## Density of states near the Fermi level and work function of films with (001) faces

Listed below are 10 films with (001) faces with their density of states near the Fermi level and work function, as computed with r2SCAN in VASP. These calculations used structures relaxed in advance with PBE.

```
crystal	crystal structure	film	DOS within 0.2 eV of the Fermi level (states/eV per atom)	work function (eV)
NiSbS(001)	P2_13	11.9 Å	0.43	4.79
AuSb2(001)	Pa-3	13.6 Å	0.36	4.48
ScP(001)	rock salt	13.3 Å	0.09	4.46
PdSn4(001)	Ccce	9.8 Å	0.54	4.42
MnGe(001)	P2_13	9.5 Å	0.53	4.35
Au3Sn8Sb4(001)	–	10 Å, Sb at the surface	0.36	4.25
ZrTa2C3(001)	Immm	14.5 Å	0.29	4.23
TiTa2C3(001)	Immm	14.1 Å	0.31	4.03
AlNi(001)	Pmmn	5.1 Å	0.52	3.85
TaNb2C3(001)	I4/mmm	6.7 Å	0.35	3.37
```

No clear relation between the density of states near the Fermi level and the work function is apparent in the table.